### Values of volume per atom and formation energy calculated for crystals that contain praseodymium

Listed below are the volume per atom and formation energy of 10 crystals that contain praseodymium, as calculated with PBE using VASP 6.6.1. The column for the mean atomic mass contains no calculated results, since this quantity is determined by the formula.

```
crystal      structure  mean atomic mass (u)  volume per atom (Å³)  formation energy (eV/atom)
Pr4FeHg          F-43m                 136.7                 28.20                      −0.109
Pr2FeSiGe5        C2/m                  81.0                 20.44                      −0.462
Pr2Mn3Ge2         Pmma                  84.6                 19.93                      −0.255
Pr6Mn23Bi        Fm-3m                  77.3                 18.45                       0.264
PrFe3Ge2        P6/mmm                  75.6                 15.99                      −0.285
PrCd2Co6Cu3   P6_3/mmc                  75.8                 14.52                       0.068
PrErMn4Co13         Cm                  68.1                 13.15                      −0.014
PrCo9Ge2      I4_1/amd                  68.0                 12.98                      −0.128
PrFe4Co2P6        Cmcm                  51.4                 12.78                      −0.419
Pr2Cr21C6        Fm-3m                  49.9                 11.08                       0.179
```

The mean atomic masses and volumes per atom in the table are broadly correlated: crystals with a higher mean atomic mass mostly show a larger volume per atom. Counter to this tendency, the volume per atom of Pr2Mn3Ge2 (19.93 Å³) is smaller than that of Pr2FeSiGe5 (20.44 Å³), even though the mean atomic mass of Pr2Mn3Ge2 is higher (84.6 u vs 81.0 u).

Calculations with PBE typically give slightly too large volumes and, as a consequence, slightly too low densities.